**Properties of films with (110) faces: electron affinity and band gap**

Listed here are 12 films with (110) faces together with their electron affinity and band gap. All values were obtained from LDA calculations carried out in VASP. Structural relaxation preceded the calculations and was carried out with PBEsol.

```
crystal        crystal structure                     film  electron affinity (eV)  band gap (eV)
In3SbAs2(110)                  –  13 Å, Sb at the surface                   4.433           0.24
HfGeTe4(110)              Cmc2_1                   11.5 Å                   4.438           0.53
InN(110)             zinc blende                    7.1 Å                   4.989           0.62
SrSe(110)              rock salt                    6.6 Å                   3.008           0.97
Sc2InN3(110)              I4/mmm                    6.8 Å                   3.126           1.27
GeSnO4(110)               I4_1md                    4.6 Å                   6.471           2.03
SiS2(110)                  I-42d                    7.8 Å                   4.619           2.24
CdCN2(110)                 I-42d                    6.9 Å                   3.848           2.47
HfTiO4(110)               Pmc2_1                    7.1 Å                   4.417           3.45
SiO2(110)                      –   11 Å, O at the surface                   4.827           3.60
SiGeO4(110)               C222_1                   15.0 Å                   4.717           3.88
CsF(110)               rock salt                   10.5 Å                   1.081           4.39
```

Among these crystals, CsF(110) shows the largest band gap (4.39 eV), while In3SbAs2(110) shows the smallest (0.24 eV). No clear relation between the band gap and the electron affinity is apparent in this table. A mean band gap of 0.71 eV is found for the 3 crystals that contain indium, against 2.62 eV for all others in the table.